For 8 single layers, the work function and mean nearest-neighbour distance given below were calculated with PBE in SIESTA.

```
crystal  work function (eV)  mean nearest-neighbour distance (Å)
MnFeF4                 4.86                                 2.12
FePS3                  5.17                                 2.16
V2NiS5                 5.61                                 2.28
Nb5S8                  5.89                                 2.48
MnFeCl4                5.54                                 2.51
Nb2PbS6                5.82                                 2.54
MnFeBr4                5.26                                 2.67
InSb                   4.51                                 3.00
```

At the top of the work function scale stands Nb5S8 with 5.89 eV, at the bottom InSb with 4.51 eV. No consistent trend links the mean nearest-neighbour distance to the work function here. Crystals that contain sulfur, 4 in number, average 5.62 eV in work function, while the remainder average 5.04 eV.